A table of density of states near the Fermi level and distance to the site's neighbours for point defects in crystals that contain tantalum

Below are the density of states near the Fermi level and distance to the site's neighbours of 10 point defects in crystals that contain tantalum, obtained from PBE+D3(BJ) calculations in VASP 6.6.1.

```
crystal     crystal structure                                                                defect  DOS within 0.4 eV of the Fermi level (states/eV per atom)  mean distance to neighbours (Å)
TaWMo2Se8                Pmm2                                             I-doped, cell of 24 atoms                                                      0.248                           2.7349
TaWSe2S2                 P3m1                                            Cr-doped, cell of 24 atoms                                                      0.282                           2.4275
TaMoTeS3                 P3m1                                            Br-doped, cell of 24 atoms                                                      0.294                           2.6780
TaSnSe4                 P-3m1                                                              6.25% As                                                      0.314                           2.5884
TaWTeS3                  P3m1                                                               16.7% N                                                      0.324                           2.0796
TaWS4                   P-6m2                                            As-doped, cell of 24 atoms                                                      0.364                           2.6376
Ta3NbSe8                P-6m2                                                               12.5% I                                                      0.432                           2.8016
TaMoS4                  P-6m2                                            Ga-doped, cell of 24 atoms                                                      0.573                           2.4737
TaBiSe4                 P-6m2  Mg-doped, −1.5% biaxial strain in the (0001) plane, cell of 24 atoms                                                      0.652                           2.6558
TaNbTe2Se2              P-6m2                                            As-doped, cell of 24 atoms                                                      0.699                           2.5766
```

Between the density of states near the Fermi level and the distance to the site's neighbours of these crystals there is no clear connection. Splitting the table into the 4 crystals that contain tungsten and the rest gives a mean density of states near the Fermi level of 0.304 states/eV per atom for the first group and 0.494 states/eV per atom for the second.